I ran PBE calculations in VASP 6.6.1 for 17 crystals of space group Pm, and the table collects the resulting volume per atom and density. The mean atomic mass column comes from the chemical formula alone, not from the calculations.

```
crystal,volume per atom (Å³),density (g/cm³),mean atomic mass (u)
MgH2,12.2,1.20,8.8
LiCl,17.1,2.06,21.2
TaH5,5.7,9.00,31.0
Mg3SnO4,11.5,4.61,32.0
RuSi6,16.7,3.84,38.5
ZnS3,27.2,2.47,40.4
AlGa3P4,20.9,3.58,45.0
SnO2,14.5,5.74,50.2
Al3TlP4,22.5,3.78,51.2
Mg3CdSe4,21.8,4.78,62.7
Zn3SnO,17.6,6.26,66.2
IrSiO,13.9,9.39,78.8
Al3InSb4,31.7,4.47,85.4
Zn3BeTe4,27.8,5.34,89.4
SrHg3O4,15.7,9.99,94.2
Zn3CdTe4,31.2,5.46,102.4
Ta5F2,15.5,14.42,134.7
```

On the whole, the mean atomic mass rises along with the density: where the density is higher, the mean atomic mass is usually higher too. TaH5 and Al3InSb4 are a case where the trend breaks. Although TaH5 has the higher density, at 9.00 g/cm³ versus 4.47 g/cm³, its mean atomic mass is lower, at 31.0 u versus 85.4 u.

Comparing the two, Al3InSb4 has the heavier atoms but the lower density. That is because its volume per atom of 31.7 Å³ is larger than the 5.7 Å³ of TaH5, and density is the mean atomic mass divided by this volume. IrSiO and Zn3CdTe4 are another exception: IrSiO has the higher density of the two (9.39 g/cm³ against 5.46 g/cm³), yet its mean atomic mass is lower, at 78.8 u compared with 102.4 u for Zn3CdTe4. Although Zn3CdTe4 has the heavier atoms, it is less dense than IrSiO. This comes down to volume. Each atom in Zn3CdTe4 occupies 31.2 Å³, compared with 13.9 Å³ in IrSiO, and the larger volume more than offsets the higher mass.